Here we have 10 crystals of space group Pmm2 that contain selenium, and for each one the table lists the lattice parameter c and mean nearest-neighbour distance, all calculated with r2SCAN+D3(BJ) in VASP.

| crystal | c (Å) | mean nearest-neighbour distance (Å) |
|---|---|---|
| NbW2MoSe8 | 5.787 | 2.5348 |
| TaW2MoSe8 | 5.789 | 2.5368 |
| TaWMo2Se8 | 5.790 | 2.5371 |
| TaMo3Se8 | 5.796 | 2.5383 |
| TaW3Se8 | 5.786 | 2.5388 |
| TaNbW2Se8 | 5.858 | 2.5561 |
| TaNb2MoSe8 | 5.934 | 2.5706 |
| Nb2MoSnSe8 | 6.237 | 2.5869 |
| Ta3MoTe2Se6 | 6.042 | 2.6025 |
| AlAuTeSe | 5.934 | 2.6351 |

As a rough rule in this table, a larger lattice parameter c goes along with a larger mean nearest-neighbour distance, with some exceptions. Take TaW2MoSe8 and TaW3Se8, though. The lattice parameter c of TaW2MoSe8 is larger, 5.789 Å to 5.786 Å, but its mean nearest-neighbour distance, at 2.5368 Å, is smaller than the 2.5388 Å of TaW3Se8. If we look down the lattice parameter c column, Nb2MoSnSe8 has the largest lattice parameter c, 6.237 Å, while TaW3Se8 has the smallest lattice parameter c, 5.786 Å. The 5 crystals that contain tungsten have a mean lattice parameter c of 5.802 Å, and the rest a mean of 5.989 Å.